Results for point defects in crystals that contain bromine: maximum atomic spin moment and maximum gap near the Fermi level

You'll find 20 point defects in crystals that contain bromine listed below together with their maximum atomic spin moment and maximum gap near the Fermi level, each calculated with PBE+D3(BJ) using GPAW.

\begin{tabular}{lrrrr}
\hline
crystal & crystal structure & defect & max. spin moment of an atom (μB) & max. gap near the Fermi level (eV) \\
\hline
BeBr2 & Ibam & Se-doped, cell of 30 atoms & 0.35 & 4.0 \\
Mg2BrCl3 & P3m1 & Cl vacancy (site 2 of 3), cell of 23 atoms & 0.03 & 2.1 \\
BiSBr & Pnma & 12.5\% Te & 0.31 & 1.0 \\
BiSbBr6 & R3 & Si-doped, cell of 32 atoms & 0.25 & 1.1 \\
VBrCl & Cm & S-doped, cell of 36 atoms & 2.41 & 1.0 \\
NbSeSBr2 & C2/m & Sb-doped, cell of 30 atoms & 0.30 & 0.4 \\
CdHgBr4 & P-4m2 & Te-doped, +0.75\% biaxial strain in the (001) plane, cell of 24 atoms & 0.36 & 0.8 \\
MoTe4Br & P-1 & Bi-doped, cell of 24 atoms & 0.30 & 0.3 \\
InBrO & Pmmn & 25\% S & 0.45 & 1.4 \\
MgCdI2Br2 & Pmm2 & Te-doped, cell of 24 atoms & 0.35 & 1.5 \\
BiBr3 & P-31m & 16.7\% Te & 0.34 & 1.2 \\
TiBr4 & C2/c & 6.25\% S & 0.33 & 0.9 \\
SnPb2I4Br2 & P3m1 & I vacancy (site 2 of 4), cell of 35 atoms & 0.09 & 1.3 \\
SbSBr & Pnma & S-on-Br antisite, cell of 24 atoms & 0.19 & 1.4 \\
GaSBr & Pmmn & Ga vacancy, cell of 23 atoms & 0.18 & 0.8 \\
NiBr2 & R-3m & 14.3\% In & 1.34 & 0.8 \\
MgBr2 & CdI2 type & Te-doped, −0.5\% biaxial strain in the (0001) plane, cell of 27 atoms & 0.31 & 3.2 \\
Bi4I3Br & Cm & Si-doped, cell of 24 atoms & 0.16 & 0.2 \\
AuBr & P4\_2/ncm & Zn-doped, cell of 32 atoms & 0.20 & 0.7 \\
HfBrN & Pmmn & Br vacancy, cell of 23 atoms & 0.12 & 1.6 \\
\hline
\end{tabular}

The maximum gap near the Fermi level is largest for Se-doped BeBr2, at 4.0 eV, and smallest for Si-doped Bi4I3Br, at 0.2 eV. As far as this table goes, knowing the maximum atomic spin moment of a crystal tells you little about its maximum gap near the Fermi level. The 3 crystals that contain magnesium have a mean maximum gap near the Fermi level of 2.3 eV, compared with 1.1 eV for the rest.